Effective hole mass and formation energy of crystals that contain indium

The table lists the effective hole mass and formation energy of 11 crystals that contain indium, calculated with r2SCAN in GPAW.

```
crystal            hole mass (mₑ)  formation energy (eV/atom)
Ti2InAgO6 (I-42m)           2.144                     −2.3164
In2SnF6 (Fm-3m)             2.004                     −2.3000
In2Pb2O5 (Ima2)             1.335                     −1.4183
ScInN2 (P4/nmm)             0.505                     −1.0300
ZnIn2S4 (P-42m)             0.490                     −0.8416
AlGaInAs3 (Pm)              0.151                     −0.4779
AlIn2AsP2 (P3m1)            0.208                     −0.4757
AlIn4As4P (Cm)              0.114                     −0.4397
Ga5In2As7 (Cm)              0.091                     −0.4248
Ga3In2As5 (Cm)              0.078                     −0.4176
AlIn3Sb2As2 (C2)            0.088                     −0.3428
```

In most of the table, where the effective hole mass is larger, the formation energy is lower. AlIn2AsP2 and AlGaInAs3 run against this tendency. Although the effective hole mass of AlIn2AsP2 is larger, 0.208 mₑ as against 0.151 mₑ, its formation energy (−0.4757 eV/atom) is higher than that of AlGaInAs3 (−0.4779 eV/atom).

Averaged over the 6 crystals that contain arsenic, the effective hole mass is 0.122 mₑ, compared with 1.296 mₑ for the rest. The effective hole mass is largest for Ti2InAgO6 (2.144 mₑ) and smallest for Ga3In2As5 (0.078 mₑ).